**Computed minimum direct gaps for a set of crystals that contain antimony**

Using GPAW with RPBE+D3, I calculated the minimum direct gaps of 9 crystals that contain antimony, and these are the values. The crystal structures had been relaxed with PBE before these calculations. Unlike the other columns, the mean atomic mass follows directly from the formula.

```
crystal            minimum direct gap (eV)  mean atomic mass (u)
SrSb2O6 (P-31m)                       3.24                 47.46
BiSbO4 (Cmmm)                         1.87                 65.79
Al3InSb4 (Pmm2)                       0.81                 85.35
Al2SbAs (P-4m2)                       0.77                 62.66
Al2SbP (P-4m2)                        0.70                 51.67
Al3Ga3Sb2As4 (Cm)                     0.58                 69.44
Al2GaSb3 (P3m1)                       0.48                 81.49
Al2BiSb (P-4m2)                       0.45                 96.18
Sb2Te2Se (Cm)                         0.23                115.54
```

Broadly, the minimum direct gap falls as the mean atomic mass rises across the table, though not in every case. BiSbO4 and Al2SbP go against this. BiSbO4 has the higher mean atomic mass of the two (65.79 u against 51.67 u), but its minimum direct gap of 1.87 eV is larger than the 0.70 eV of Al2SbP. I also see the tendency broken for Al3InSb4 against Al3Ga3Sb2As4. With 85.35 u, Al3InSb4 has a higher mean atomic mass than Al3Ga3Sb2As4 (69.44 u), while its minimum direct gap (0.81 eV) is larger than that of Al3Ga3Sb2As4 (0.58 eV). The largest minimum direct gap I found is that of SrSb2O6 (3.24 eV). The smallest minimum direct gap is that of Sb2Te2Se (0.23 eV). The 6 crystals that contain aluminium have a mean minimum direct gap of 0.63 eV, the others one of 1.78 eV.